### Data set on point defects in crystals that contain aluminium, with change in volume per atom, distance to the site's neighbours and maximum gap near the Fermi level

This entry records change in volume per atom, distance to the site's neighbours and maximum gap near the Fermi level of 9 point defects in crystals that contain aluminium. The values were calculated with LDA, using GPAW.

```
crystal,crystal structure,defect,change in volume (%),mean distance to neighbours (Å),max. gap near the Fermi level (eV)
CsAlO2,Fd-3m,"Cl-doped, cell of 32 atoms",4.7,2.3138,4.164
Al3GaP4,Cc,6.25% C,-3.1,2.0180,1.271
AlGaIn2O6,P-6m2,16.7% F,5.6,1.9527,1.109
Al3InN4,Pm,25% C,2.6,2.0307,1.104
AlAgS2,P3m1,12.5% Te,5.9,2.5981,1.062
AlP,wurtzite,25% Sn,7.6,2.5951,0.798
Al2BiSb,R3m,"Sn-doped, cell of 28 atoms",0.1,2.6174,0.491
AlGaSbAs,P3m1,"Ge-doped, −2% biaxial strain in the (0001) plane, cell of 36 atoms",-0.1,2.4040,0.325
AlGa2InAs4,Cm,"Sn-doped, cell of 32 atoms",2.3,2.6083,0.299
```

Where the distance to the site's neighbours was larger, the maximum gap near the Fermi level was mostly smaller. Cl-doped CsAlO2 and AlGaIn2O6 with 16.7% F did not fit the tendency. Cl-doped CsAlO2 had the larger distance to the site's neighbours, 2.3138 Å against 1.9527 Å, and still the larger maximum gap near the Fermi level, 4.164 eV against 1.109 eV. Of the crystals listed, Sn-doped Al2BiSb had the largest distance to the site's neighbours, 2.6174 Å, and AlGaIn2O6 with 16.7% F the smallest distance to the site's neighbours, 1.9527 Å.